Density, mean nearest-neighbour distance and formation energy of crystals that contain nickel: calculated values

Using VASP 6.6.1 with PBEsol, I calculated the density, mean nearest-neighbour distance and formation energy of 8 crystals that contain nickel, and these are the values. The mean atomic mass is taken from the formula and is not an output of the calculations.

| crystal | structure | density (g/cm³) | mean nearest-neighbour distance (Å) | formation energy (eV/atom) | mean atomic mass (u) |
|---|---|---|---|---|---|
| Y2NiSi3 | P-6m2 | 4.938 | 2.525 | -0.7691 | 53.46 |
| NiCu4Ag | Pm | 9.622 | 2.494 | 0.0778 | 70.12 |
| Al6Ni4CuPt | Pm | 7.337 | 2.488 | -0.6601 | 54.61 |
| Ni3SiSn3 | Cm | 8.223 | 2.486 | -0.2900 | 80.04 |
| NiPd2PtSi2 | P3m1 | 10.251 | 2.390 | -0.5922 | 87.13 |
| Zr2Ni4PdIrSi8 | Pm | 6.977 | 2.364 | -0.5919 | 58.78 |
| Hf2Ni8AsP3 | Amm2 | 9.787 | 2.290 | -0.7870 | 71.03 |
| Ni8Si5Ge3 | Pm | 6.983 | 2.286 | -0.4983 | 51.74 |

Of all entries, NiPd2PtSi2 shows the highest density, at 10.251 g/cm³, while the lowest density belongs to Y2NiSi3, at 4.938 g/cm³. In general, where the density is higher, the mean atomic mass tends to be higher too.

An exception to this tendency: NiCu4Ag has a density of 9.622 g/cm³, above the 8.223 g/cm³ of Ni3SiSn3, but its mean atomic mass (70.12 u) is lower than that of Ni3SiSn3 (80.04 u). The lower density of Ni3SiSn3 comes from the room its atoms occupy. Its volume per atom is 16.163 Å³, compared with 12.101 Å³ for NiCu4Ag, and this outweighs its heavier atoms.

Calculations of this kind leave open whether all of these crystals can be made. Some have only been proposed on paper.